Calculated values of maximum atomic spin moment, degree of spin polarisation near the Fermi level and density of states near the Fermi level are given for 16 crystals that contain ruthenium. The calculations used optB88-vdW in SIESTA. Each structure had first been relaxed with PBE. The mean atomic mass column follows directly from each formula and was not calculated.

\begin{tabular}{lrrrrr}
\hline
crystal & structure & max. spin moment of an atom (μB) & mean atomic mass (u) & degree of spin polarisation (\%) & DOS within 0.2 eV of the Fermi level (states/eV per atom) \\
\hline
Sc2CoRuO6 & C2/m & 1.4 & 34.6 & 90 & 0.425 \\
Sr2NbRuO6 & I4/m & 0.7 & 46.5 & 73 & 0.364 \\
ZrRuPb2O6 & I4/m & 1.3 & 70.3 & 89 & 0.306 \\
AlCoRuGe & P4mm & 0.4 & 64.9 & 3 & 0.406 \\
Ru6GePb & P-6m2 & 0.1 & 110.8 & 0 & 1.865 \\
MnRu & Cmmm & 2.8 & 78.0 & 41 & 1.393 \\
Zr2CoNi2RuSi4 & C222 & 0.4 & 57.2 & 10 & 0.535 \\
Ba2TaRuO6 & Fm-3m & 0.7 & 65.3 & 80 & 0.372 \\
Sr2TiRuO6 & I4/m & 1.2 & 42.0 & 44 & 0.331 \\
AlCdCoRu & P4mm & 0.8 & 74.8 & 44 & 1.056 \\
FeRu & Cmmm & 2.6 & 78.5 & 3 & 1.323 \\
Sr2ZrRuO6 & I4/m & 1.4 & 46.4 & 95 & 0.277 \\
Ba2ZrRuO6 & Fm-3m & 1.3 & 56.3 & 92 & 0.277 \\
Co2RhRu & P4/mmm & 1.0 & 80.5 & 19 & 1.353 \\
RuOs & Cmmm & 0.6 & 145.6 & 9 & 1.523 \\
AlCoRuSn & P4mm & 0.4 & 76.4 & 1 & 0.409 \\
\hline
\end{tabular}

On the whole, the density of states near the Fermi level falls as the degree of spin polarisation near the Fermi level rises. Compare MnRu with AlCoRuSn: the degree of spin polarisation near the Fermi level is 41 % against 1 %, so higher for MnRu, while the density of states near the Fermi level of MnRu is higher, 1.393 states/eV per atom against 0.409 states/eV per atom.